### Overview of band gap, mean nearest-neighbour distance and density of states near the Fermi level in crystals that contain iodine

The values below are band gap, mean nearest-neighbour distance and density of states near the Fermi level of 11 crystals that contain iodine, computed with rev-vdW-DF2 as implemented in Quantum ESPRESSO.

| crystal | band gap (eV) | mean nearest-neighbour distance (Å) | DOS within 0.2 eV of the Fermi level (states/eV per atom) |
|---|---|---|---|
| YCI (C2/m) | 0.000 | 2.254 | 0.287 |
| CrWP2I2 (P-6m2) | 0.000 | 2.566 | 0.674 |
| GeSnI2O2 (P4mm) | 0.000 | 2.590 | 0.377 |
| Cd2Si2P3I3 (Cm) | 0.000 | 2.596 | 0.217 |
| WPI (P-6m2) | 0.000 | 2.631 | 0.651 |
| WAsI (P-6m2) | 0.000 | 2.690 | 0.870 |
| WSbI (P-6m2) | 0.000 | 2.808 | 0.940 |
| MoBiI (P-6m2) | 0.000 | 2.848 | 1.192 |
| ScInPI (P4mm) | 0.000 | 2.855 | 0.098 |
| WBiI (P-6m2) | 0.000 | 2.864 | 0.976 |
| HgI (CsCl type) | 0.000 | 3.411 | 0.335 |

Of all entries, HgI has the largest mean nearest-neighbour distance, 3.411 Å, and YCI the smallest, 2.254 Å. Across the table, knowing the density of states near the Fermi level of a crystal says little about its mean nearest-neighbour distance.